## Lattice parameter a, reflectance at 589 nm and formation energy in a set of crystals of space group Pnma

The following table covers 7 crystals of space group Pnma. Their lattice parameter a, reflectance at 589 nm and formation energy are not measured values but results of PBEsol calculations that I carried out with VASP. The column of mean atomic masses is derived from the formulas alone.

\begin{tabular}{lrrrr}
\hline
crystal & a (Å) & reflectance at 589 nm (\%) & formation energy (eV/atom) & mean atomic mass (u) \\
\hline
AlInTe2 & 8.2197 & 50.27 & -0.269 & 99 \\
GaIr & 6.2837 & 55.20 & -0.293 & 131 \\
LaLuO3 & 5.9808 & 15.43 & -3.580 & 72 \\
LuYO3 & 5.8296 & 14.46 & -3.592 & 62 \\
IrGe & 5.5543 & 44.55 & -0.336 & 132 \\
IrSi & 5.5329 & 38.92 & -0.735 & 110 \\
NiGe & 5.2977 & 56.82 & -0.374 & 66 \\
\hline
\end{tabular}

Of the crystals in the table, NiGe has the highest reflectance at 589 nm (56.82 %) and LuYO3 the lowest (14.46 %). The table shows a general trend of higher reflectances at 589 nm in crystals with higher formation energies. Compared with NiGe, AlInTe2 has a higher formation energy, -0.269 eV/atom against -0.374 eV/atom. Its reflectance at 589 nm, however, is lower: 50.27 % for AlInTe2 and 56.82 % for NiGe.